Net spin moment per atom and formation energy for a set of crystals of three elements

The table lists the net spin moment per atom and formation energy of 18 crystals of three elements, calculated with PBE in VASP. No calculation is needed for the mean atomic mass: the formula gives it.

```
crystal    structure  net moment per atom (μB)  mean atomic mass (u)  formation energy (eV/atom)
Li3CuF6          R-3                      0.20                    20                       −2.35
GaFe3O6           R3                      0.50                    33                       −1.38
YNiGe           Pnma                      0.00                    73                       −0.81
HfCoSi2         Immm                      0.00                    73                       −0.72
La2VGe6         C2/m                      0.14                    85                       −0.50
ZrTi3Co4      P4/mmm                      0.44                    59                       −0.35
Ta3VSe10        Pmm2                      0.06                    99                       −0.34
CoSi3P3         P2_1                      0.00                    34                       −0.33
Rb2CoAs2        Cmcm                      0.21                    76                       −0.28
Al4Ga3Co3      Im-3m                      0.00                    49                       −0.25
Mn2AlAs         P2_1                      0.98                    53                       −0.21
Fe3Ni3B2        P2_1                      0.87                    46                       −0.21
LaNi4C        P6/mmm                      0.00                    64                       −0.20
Co4GeP8       I4_1/a                      0.00                    43                       −0.20
Zn2Al4Co        Cmcm                      0.00                    43                       −0.15
Lu2Fe17C3       R-3m                      1.54                    61                       −0.09
SrMn6B4        P-3m1                      1.06                    42                        0.10
ZrCo4C4     P4_2/nmc                      0.00                    42                        0.17
```

The 3 crystals that contain iron have a mean net spin moment per atom of 0.97 μB, the others one of 0.21 μB. These data show no clear trend of net spin moment per atom with formation energy.